Calculations with PBEsol in VASP 6.6.1 were carried out for 9 films with (100) faces, and the resulting minimum direct gap and mean nearest-neighbour distance are tabulated below.

| crystal | crystal structure | film | minimum direct gap (eV) | mean nearest-neighbour distance (Å) |
|---|---|---|---|---|
| SnPb4Se5(100) | I4/mmm | 4.3 Å | 1.349 | 2.80 |
| Ca4Bi2O(100) | I4/mmm | 4.7 Å | 0.653 | 2.64 |
| Sc2TeSe2(100) | I-4m2 | 8.2 Å | 0.302 | 2.60 |
| Al2GaAs2P(100) | Imm2 | 7.9 Å | 1.509 | 2.39 |
| Zn5TeSeS3(100) | Imm2 | 7.9 Å | 1.497 | 2.33 |
| CaGaN(100) | P4/nmm | 3.5 Å | 0.709 | 1.95 |
| MgSiN2(100) | Pna2_1 | 10.6 Å | 2.317 | 1.78 |
| CdSeO4(100) | Pmn2_1 | 6.6 Å | 2.652 | 1.76 |
| LaNbSi2O8(100) | I-4m2 | 10.3 Å | 2.535 | 1.73 |

The mean nearest-neighbour distance ranges from 1.73 Å for LaNbSi2O8(100) to 2.80 Å for SnPb4Se5(100). Crystals with a larger minimum direct gap tend to have a smaller mean nearest-neighbour distance. An exception is SnPb4Se5(100): its minimum direct gap is larger than that of Sc2TeSe2(100) (1.349 eV against 0.302 eV), yet its mean nearest-neighbour distance is larger (2.80 Å against 2.60 Å).